We compute the band gap and net spin moment per atom of 17 crystals that contain bromine with r2SCAN+rVV10, using VASP, and collect the results in the table below. The crystal structures come from a prior relaxation with rev-vdW-DF2. The mean atomic mass column reflects the composition only and is not a result of the calculations.

| crystal | structure | mean atomic mass (u) | band gap (eV) | net moment per atom (μB) |
|---|---|---|---|---|
| FeBr3 | R-3 | 74 | 0.8 | 1.25 |
| MnZnPBr | R3m | 58 | 0.0 | 1.25 |
| Cr2TeBr2O | Pmm2 | 68 | 0.0 | 1.09 |
| CrBrO | Pmmn | 49 | 1.1 | 1.00 |
| Mn2As3P2BrCl2 | Cm | 55 | 0.0 | 0.89 |
| CrInBr3 | P2_1/c | 81 | 0.8 | 0.80 |
| CrBr3 | R-3 | 73 | 1.9 | 0.75 |
| Ni2BrCl3 | C2/m | 51 | 1.7 | 0.67 |
| NbMnBr6 | P-31m | 78 | 0.3 | 0.50 |
| CuBr2 | CdI2 type | 74 | 0.0 | 0.33 |
| Ni2SBr2O | Pmm2 | 54 | 0.0 | 0.33 |
| CrRuBr3Cl3 | R3 | 62 | 0.0 | 0.25 |
| Mn2SbBr | R3m | 78 | 0.0 | 0.00 |
| MnBr2 | C2/m | 72 | 2.8 | 0.00 |
| NiBr2 | R-3m | 73 | 1.8 | 0.00 |
| ZrMnBr2O2 | Pmm2 | 56 | 2.2 | 0.00 |
| Mn2AsBr | R3m | 66 | 0.0 | 0.00 |

In this set, the band gap does not follow the net spin moment per atom in any evident way.